# Calculated band gaps of crystals that contain strontium

Calculations with HSE06 in VASP 6.6.1 give the band gaps of the 6 crystals that contain strontium listed below. Before these calculations, all structures were relaxed with a different method, PBEsol. No calculation enters the mean atomic mass, which is fixed by the formula of each crystal.

| crystal | structure | band gap (eV) | mean atomic mass (u) |
|---|---|---|---|
| BaSrZr2O6 | Amm2 | 4.82 | 50.3 |
| SrZrO3 | P4mm | 5.00 | 45.4 |
| SrSb2O6 | P-31m | 4.67 | 47.5 |
| SrMgF4 | P4/mmm | 7.94 | 31.3 |
| SrZrO3 | P6_3/mmc | 4.94 | 45.4 |
| Sr2CaF6 | Immm | 9.16 | 36.6 |

There is a tendency for the mean atomic mass to be lower in crystals whose band gap is larger. Compare BaSrZr2O6 with SrSb2O6: a larger band gap for BaSrZr2O6 (4.82 eV against 4.67 eV) comes with a higher mean atomic mass (50.3 u against 47.5 u). Averaged over the 3 crystals that contain zirconium, the band gap is 4.92 eV. For the remaining crystals it is 7.26 eV.